### Computed ionisation energy and mean nearest-neighbour distance of films with (010) faces

The table gives ionisation energy and mean nearest-neighbour distance of 12 films with (010) faces. These are calculated values, obtained with PBE in the unnamed code.

```
crystal	crystal structure	film	ionisation energy (eV)	mean nearest-neighbour distance (Å)
Cs6InAs3(010)	P2_1/m	9.7 Å	1.9	3.1730
K2NaAlAs2(010)	Ibam	15.1 Å	2.0	2.8805
AlTlAsP(010)	Pm	14.6 Å	5.1	2.4650
In5As2P3(010)	Cm	8.6 Å	5.1	2.5775
Cd5Te4Se(010)	R3m	6.9 Å	5.4	2.7622
In2Te2S(010)	Cm	4.3 Å	5.4	2.5543
Al2Ga2AsP3(010)	Cm	5.9 Å	5.5	2.3737
Ta2O5(010)	Pmmn	13.1 Å	5.6	1.9159
Cd5Se2S3(010)	Cm	6.4 Å	5.8	2.5335
ScTaO4(010)	C2/c	16.2 Å	6.6	1.9408
MgWO4(010)	P2/c	17.3 Å	6.9	1.8759
Sc2TaNbO8(010)	Cmmm	10.4 Å	7.0	1.9838
```

Sc2TaNbO8(010) has the highest ionisation energy in the table, at 7.0 eV. Cs6InAs3(010) has the lowest, at 1.9 eV. Sorting by ionisation energy roughly reverses the order by mean nearest-neighbour distance. A higher ionisation energy mostly means a smaller mean nearest-neighbour distance.

Cd5Te4Se(010) and AlTlAsP(010) go against this. Cd5Te4Se(010) has the higher ionisation energy (5.4 eV against 5.1 eV), yet its mean nearest-neighbour distance is larger: 2.7622 Å against 2.4650 Å. Mean ionisation energy: 3.9 eV for the 5 crystals that contain arsenic, 6.1 eV for the rest.